Calculated mean nearest-neighbour distance, elastic constant C44 and minimum optical phonon frequency of crystals that contain tungsten

The table below lists the mean nearest-neighbour distance, elastic constant C44 and minimum optical phonon frequency of 11 crystals that contain tungsten, all calculated with PET-OMAD-S in UPET 0.3.1.

```
crystal           mean nearest-neighbour distance (Å)  C44 (GPa)  min. optical phonon at Γ (cm⁻¹)
WMoO6 (P6/mmm)                                 1.8999      54.75                          −279.70
WSe3 (ReO3 type)                               2.4425      13.44                           −31.37
W5MoN6 (P3m1)                                  1.9786      77.62                            37.51
ZrWN (P4/nmm)                                  2.2163      37.16                            55.28
TaNb2WB4 (R3m)                                 2.2643     182.90                           107.22
TiAl6W (P4/mmm)                                2.6782      91.04                           128.27
TiTaAlW (F-43m)                                2.7491      88.07                           128.31
Mg6WSeO12 (R-3)                                1.9077      79.51                           129.88
TaWCN (P31m)                                   2.1870     221.11                           151.90
K2W3O9 (P-3m1)                                 2.0486     171.94                           167.61
WC (WC type)                                   2.1927     271.39                           626.74
```

WC comes out with the highest minimum optical phonon frequency in the table, 626.74 cm⁻¹, whilst WMoO6 has the lowest minimum optical phonon frequency, −279.70 cm⁻¹. There is a general tendency for the minimum optical phonon frequency to be higher where the elastic constant C44 is higher. One exception concerns TaNb2WB4 and Mg6WSeO12. The elastic constant C44 is higher for TaNb2WB4 (182.90 GPa) than for Mg6WSeO12 (79.51 GPa), while the minimum optical phonon frequency of TaNb2WB4, at 107.22 cm⁻¹, is lower than that of Mg6WSeO12, at 129.88 cm⁻¹. Negative values in this table should be read as imaginary phonon frequencies. Where one appears, the structure is not stable in the form considered. These results do not show whether all of the crystals can be made in practice, and some of them have only been proposed on paper.